# Calculated longitudinal speed of sound, bulk modulus and Debye temperature for crystals that contain gallium

I ran PET-OMat-S calculations in UPET for 17 crystals that contain gallium. The table gives their longitudinal speed of sound, bulk modulus and Debye temperature.

```
crystal	structure	longitudinal speed of sound (km/s)	bulk modulus (GPa)	elastic Debye temperature (K)
AlGaIn2Sb4	Pmm2	3.71	41	213.2
Ga2Cu	P4/mmm	3.83	72	218.2
GaPt9Sn2	P-3m1	3.93	196	236.5
Na2AlGaS4	I-4	4.73	36	274.8
AlGa3Sb2As2	P1	4.42	52	283.4
AlGa3SbAs3	R3m	4.66	56	308.2
Ga3InSbP3	Pmm2	4.76	59	311.1
Ga7As5P2	R3m	4.96	64	337.8
Al2Ga2SbAsP2	C2	5.43	65	363.1
AlGa3In2P6	Cm	5.58	70	373.1
AlGaCu2Rh2Ru2	P4mm	5.40	189	382.3
AlGaInP3	P6_3mc	5.76	70	382.8
ScAl2Ga3N6	P31m	7.97	169	652.3
GaN	rock salt	7.34	209	662.7
ScAl2GaN4	Pm	8.41	167	667.3
Sc3Al4GaN8	R-3m	9.61	223	874.1
Al2GaB3N6	P31m	10.23	236	934.2
```

- Crystals with a higher bulk modulus mostly have a higher Debye temperature as well. It is a tendency, not a strict rule.
- Compare GaPt9Sn2 with Al2Ga2SbAsP2. GaPt9Sn2 has the higher bulk modulus of the two, 196 GPa against 65 GPa. Its Debye temperature is still lower, 236.5 K against 363.1 K.
- Likewise, Ga2Cu and Ga3InSbP3 do not follow it. For bulk modulus, Ga2Cu comes out at 72 GPa and Ga3InSbP3 at 59 GPa, so Ga2Cu has the higher bulk modulus. For Debye temperature, Ga2Cu gives 218.2 K and Ga3InSbP3 gives 311.1 K, so the Debye temperature of Ga2Cu is lower.
- For bulk modulus, Al2GaB3N6 is at the top with 236 GPa. Na2AlGaS4 is at the bottom with 36 GPa.
- Split the table by whether the crystals contain nitrogen. The 5 that do average 201 GPa in bulk modulus, the others 81 GPa.